Table of product of resistivity and mean free path and elastic constant C12 for crystals that contain indium

Listed here are 11 crystals that contain indium together with their product of resistivity and mean free path and elastic constant C12, which were obtained from PBEsol calculations in VASP.

```
crystal     structure  resistivity × mean free path (×10⁻¹⁶ Ω m²)  C12 (GPa)
InPd5           P-62m                                      10.090     155.55
InAgPt2        P4/mmm                                      18.968     146.88
InNiAu2        P4/mmm                                       9.033     136.33
InAuPd2         P-3m1                                      10.995     124.35
MgInNi2       Heusler                                       7.495     112.46
MgInAg2       Heusler                                      11.911      79.36
LiIn2Pd       Heusler                                      12.085      73.93
Li2InPd         F-43m                                       8.896      63.00
Ga2InCu        P4/mmm                                       5.972      55.07
Mg3In      Cu3Au type                                       9.161      30.07
SrMg2InGe        I4mm                                      22.863      27.57
```

For these entries, knowing the elastic constant C12 does not allow the product of resistivity and mean free path to be judged in any clear way.